# Bulk modulus, Poisson's ratio, volume per atom and longitudinal speed of sound calculated for crystals of space group R3m

For 18 crystals of space group R3m we calculated the bulk modulus, Poisson's ratio, volume per atom and longitudinal speed of sound with Stillinger-Weber, using LAMMPS. The results are collected in the table below.

| crystal | bulk modulus (GPa) | Poisson's ratio | volume per atom (Å³) | longitudinal speed of sound (km/s) |
|---|---|---|---|---|
| Zn5TeSeS3 | 98.6 | 0.336 | 22.43 | 5.615 |
| Zn4CdTe2S3 | 90.8 | 0.325 | 24.22 | 5.282 |
| Zn2Cd3SeS4 | 71.8 | 0.277 | 23.22 | 5.022 |
| Zn3CdSe3S | 73.8 | 0.297 | 23.24 | 4.821 |
| ZnCd3TeS3 | 61.6 | 0.267 | 25.64 | 4.592 |
| Zn5Te4S | 69.3 | 0.329 | 26.53 | 4.394 |
| Cd5TeSeS3 | 55.3 | 0.255 | 27.04 | 4.307 |
| Cd8TeSe4S3 | 54.7 | 0.253 | 27.32 | 4.232 |
| Cd5Hg2TeS6 | 61.2 | 0.279 | 26.07 | 4.209 |
| Cd5Te2SeS2 | 49.4 | 0.271 | 28.82 | 3.919 |
| Zn2CdHgSe4 | 59.7 | 0.309 | 25.18 | 3.885 |
| Cd5Te2Se2S | 48.7 | 0.275 | 29.46 | 3.827 |
| Zn2Cd2Te3Se | 49.7 | 0.311 | 29.52 | 3.714 |
| Zn3Cd2Te5 | 49.4 | 0.317 | 30.48 | 3.648 |
| Cd2Hg5Se7 | 52.2 | 0.316 | 28.01 | 3.286 |
| Cd4HgTe5 | 42.6 | 0.308 | 33.92 | 3.272 |
| Cd3Hg2Te5 | 42.5 | 0.318 | 33.87 | 3.125 |
| Hg5Te2Se3 | 47.0 | 0.344 | 30.28 | 2.896 |

Crystals with a larger volume per atom generally have a lower bulk modulus. Zn5Te4S and Zn2CdHgSe4 depart from this pattern: with 26.53 Å³ against 25.18 Å³, Zn5Te4S has the larger volume per atom, yet its bulk modulus of 69.3 GPa is higher than the 59.7 GPa found for Zn2CdHgSe4. Values of the volume per atom range from 22.43 Å³ for Zn5TeSeS3 to 33.92 Å³ for Cd4HgTe5. The mean volume per atom is 25.82 Å³ for the 11 crystals that contain sulfur and 30.18 Å³ for those that do not.